### Computed density of states near the Fermi level, density and volume per atom of crystals that contain aluminium

We calculated density of states near the Fermi level, density and volume per atom for 9 crystals that contain aluminium with PBEsol in VASP 6.6.1, and the results are collected in the table below. The average atomic mass needs no calculation of this kind, since the formula fixes it.

\begin{tabular}{lrrrr}
\hline
crystal & DOS within 0.2 eV of the Fermi level (states/eV per atom) & density (g/cm³) & volume per atom (Å³) & mean atomic mass (u) \\
\hline
Al3CuPt4 (P3m1) & 0.4 & 13.278 & 14.46 & 116 \\
CrAlW2N2 (P4mm) & 0.6 & 11.818 & 11.12 & 79 \\
AlNiBi2O6 (R3) & 0.3 & 8.917 & 11.17 & 60 \\
AlGaCo2 (P4/mmm) & 0.5 & 7.853 & 11.34 & 54 \\
TiAlCoRh (P4mm) & 0.6 & 7.592 & 12.94 & 59 \\
Al2Cu3 (R-3m) & 0.3 & 6.214 & 13.07 & 49 \\
AlCu (Cmmm) & 0.3 & 5.601 & 13.42 & 45 \\
Al2PBr (P4/mmm) & 0.4 & 3.858 & 17.74 & 41 \\
Al3GaS4 (I-42m) & 0.1 & 2.950 & 19.62 & 35 \\
\hline
\end{tabular}

For density, the range runs from 2.950 g/cm³ for Al3GaS4 up to 13.278 g/cm³ for Al3CuPt4. In most cases a higher mean atomic mass goes along with a higher density. TiAlCoRh and AlGaCo2 are a case where it does not hold. TiAlCoRh has 59 u for mean atomic mass and AlGaCo2 has 54 u, yet the density of TiAlCoRh is lower, at 7.592 g/cm³ against 7.853 g/cm³. TiAlCoRh has the heavier atoms, yet it is the less dense of the two. The reason is that its atoms take up more room, 12.94 Å³ per atom against 11.34 Å³ for AlGaCo2. As usual with this kind of calculation, it is not clear that every crystal here can be made. Some exist only on paper.